Computed density, bulk modulus and transverse speed of sound for a set of crystals of three elements

Each row gives the density, bulk modulus and transverse speed of sound of one of 6 crystals of three elements, as calculated with SevenNet-l3i5 in SevenNet 0.13.0.

```
crystal          structure  density (g/cm³)  bulk modulus (GPa)  transverse speed of sound (km/s)
Al3GaO6                 R3              4.5                 221                              5.19
NaMgF3    cubic perovskite              2.8                  67                              3.84
PdRuSi2             Pmc2_1              7.6                 176                              2.70
BaVBi2              I4/mmm              7.6                  36                              1.35
Cs2ReCl6             Fm-3m              3.7                   9                              0.95
LiAu3O2               R-3m             10.7                  63                              0.94
```

The highest bulk modulus in the table belongs to Al3GaO6 (221 GPa), the lowest to Cs2ReCl6 (9 GPa). The tendency is clear but not strict: a higher bulk modulus usually means a higher transverse speed of sound. Compare PdRuSi2 with NaMgF3: bulk modulus 176 GPa against 67 GPa, transverse speed of sound 2.70 km/s against 3.84 km/s. The bulk modulus of PdRuSi2 is higher, yet its transverse speed of sound is lower.